## Computed work function and density of states near the Fermi level of selected films with (010) faces

In the table, calculated values of the work function and density of states near the Fermi level are given for 8 films with (010) faces. The calculations were performed with VASP at the r2SCAN level. The crystal structures had been relaxed beforehand with PBEsol.

```
crystal,crystal structure,film,work function (eV),DOS within 0.2 eV of the Fermi level (states/eV per atom)
TiTa2VC4(010),C2/m,4.6 Å,4.018,0.496
HfPtSi2(010),Pmc2_1,13.6 Å,3.479,0.498
HfTiN2(010),C2/m,4.6 Å,3.247,0.614
ZrRuSi2(010),Pmc2_1,14.1 Å,2.999,0.578
PtGe2(010),Pnnm,9.3 Å,4.768,0.591
ZrTiMo2C4(010),C2/m,7.7 Å,3.706,0.501
AuSe(010),C2/m,7.5 Å,5.237,0.468
Zr2Ti2NbN5(010),Immm,8.8 Å,2.398,0.376
```

Among the crystals listed, the work function is largest for AuSe(010), at 5.237 eV, and smallest for Zr2Ti2NbN5(010), at 2.398 eV. From the values obtained, no clear connection between the work function and the density of states near the Fermi level is found. For the 3 entries that contain zirconium, the work function averages 3.034 eV. The remaining entries average 4.150 eV.